For 9 crystals that contain oxygen, the table gives the density, volume per atom and band gap as calculated with rev-vdW-DF2 in VASP 6.6.1. Mean atomic masses are given by the formula of each crystal and are not calculated results.

| crystal | structure | mean atomic mass (u) | density (g/cm³) | volume per atom (Å³) | band gap (eV) |
|---|---|---|---|---|---|
| Sn4Te2Se3O3 | Pm | 84.6 | 5.849 | 24.010 | 0.00 |
| TaSn2SbO6 | Amm2 | 63.6 | 6.386 | 16.542 | 1.24 |
| Au2C2SN2O | Pm | 61.8 | 5.753 | 17.825 | 1.62 |
| GeO | Pbcm | 44.3 | 4.829 | 15.238 | 2.23 |
| Zn3CuGe2O6 | P4mm | 41.7 | 5.008 | 13.841 | 0.00 |
| ZnO | P4/mmm | 40.7 | 4.682 | 14.431 | 0.00 |
| VClO | P2/c | 34.1 | 3.676 | 15.418 | 0.00 |
| Si3GeO8 | I-42m | 23.7 | 3.593 | 10.973 | 3.66 |
| SiO2 | rutile | 20.0 | 4.188 | 7.941 | 5.29 |

With 6.386 g/cm³, TaSn2SbO6 has the highest density of all, while the density of Si3GeO8, 3.593 g/cm³, is the lowest in the table. As a tendency, the mean atomic mass is higher in those crystals whose density is higher. Compare TaSn2SbO6 and Sn4Te2Se3O3: the first has the higher density, 6.386 g/cm³ against 5.849 g/cm³, but its mean atomic mass is lower, 63.6 u against 84.6 u. Since density is mean atomic mass over volume per atom, Sn4Te2Se3O3 can fall below TaSn2SbO6 in density despite its heavier atoms. Its atoms occupy more room, at 24.010 Å³ compared with 16.542 Å³.